**Sheets that contain tantalum: mean nearest-neighbour distance and energy above the bulk**

In this example we look at 17 sheets that contain tantalum. For each of them the table gives the mean nearest-neighbour distance and energy above the bulk, all calculated with rev-vdW-DF2 using VASP 6.6.1.

```
crystal	form	mean nearest-neighbour distance (Å)	energy above the bulk (J/m²)
HfTaTe4	4 layers	2.8259	0.39
TaTe2	2 layers	2.7492	0.44
TaCrTe4	2 layers	2.7107	0.40
TaInPI	single layer	2.6189	0.32
TaPtTe2Se2	2 layers	2.6041	0.38
TaMoSe4	single layer	2.5648	0.42
ZrTaSe2S2	single layer	2.5358	0.39
HfTaSe2S2	single layer	2.5323	0.38
TaSeS	single layer	2.5178	0.39
TaSnSeS3	single layer	2.4931	0.32
TaS2	3 layers	2.4758	0.38
TaMoSe2S2	2 layers	2.4743	0.40
TaMoS4	2 layers	2.4305	0.43
TiTaSnS6	2 layers	2.4215	0.35
TaWMo2S8	single layer	2.4144	0.42
Ta2PdS6	single layer	2.4103	0.37
ScTaS6	single layer	2.2972	0.44
```

If we compare the mean nearest-neighbour distance with the energy above the bulk, no clear pattern appears in these data. Of all the crystals listed, HfTaTe4 has the largest mean nearest-neighbour distance (2.8259 Å) and ScTaS6 the smallest (2.2972 Å). A similar mean nearest-neighbour distance does not guarantee a similar energy above the bulk, as TiTaSnS6 and TaWMo2S8 show. With 2.4215 Å and 2.4144 Å, their mean nearest-neighbour distance hardly differs, but the energy above the bulk is 0.35 J/m² and 0.42 J/m² respectively.